Using r2SCAN as implemented in the unnamed plane-wave code, we computed the change in volume per atom, gap between filled and empty levels and distance to the site's neighbours of 9 point defects in crystals that contain oxygen, and the table shows them side by side.

| crystal | crystal structure | defect | change in volume (%) | gap between filled and empty levels (eV) | mean distance to neighbours (Å) |
|---|---|---|---|---|---|
| Pb3O4 | Pbam | Ge-doped, cell of 28 atoms | −0.11 | 1.2 | 2.459 |
| Al4CO4 | Cmc2_1 | 12.5% Pb | 5.87 | 1.0 | 2.314 |
| ScVO4 | I4_1/a | Cd-doped, cell of 24 atoms | 11.73 | 1.5 | 2.308 |
| ZnO | rock salt | 3.7% Y | 2.87 | 0.0 | 2.230 |
| Ba3ZnN2O | P4/mmm | Ge-doped, cell of 28 atoms | 5.14 | 0.0 | 2.204 |
| In2O3 | R-3c | As-doped, cell of 30 atoms | −0.08 | 0.9 | 2.177 |
| CaGa2O4 | spinel | Cd-doped, cell of 28 atoms | −0.63 | 3.1 | 2.138 |
| Ta2O5 | Cmmm | 25% Pd | −1.49 | 0.1 | 1.959 |
| Ga4InCu3O8 | Pmm2 | Si-doped, cell of 32 atoms | −0.94 | 0.0 | 1.823 |

Ta2O5 with 25% Pd has the smallest change in volume per atom in the set, −1.49 %, while that of Cd-doped ScVO4 is the largest, at 11.73 %. Where the distance to the site's neighbours is larger, the change in volume per atom is usually larger too. The rule does not hold for every pair. Ge-doped Pb3O4 has a larger distance to the site's neighbours than Ge-doped Ba3ZnN2O (2.459 Å against 2.204 Å), yet a smaller change in volume per atom (−0.11 % against 5.14 %). Similar distances to the site's neighbours, 2.314 Å for Al4CO4 with 12.5% Pb and 2.308 Å for Cd-doped ScVO4, go here with clearly different changes in volume per atom, 5.87 % and 11.73 %.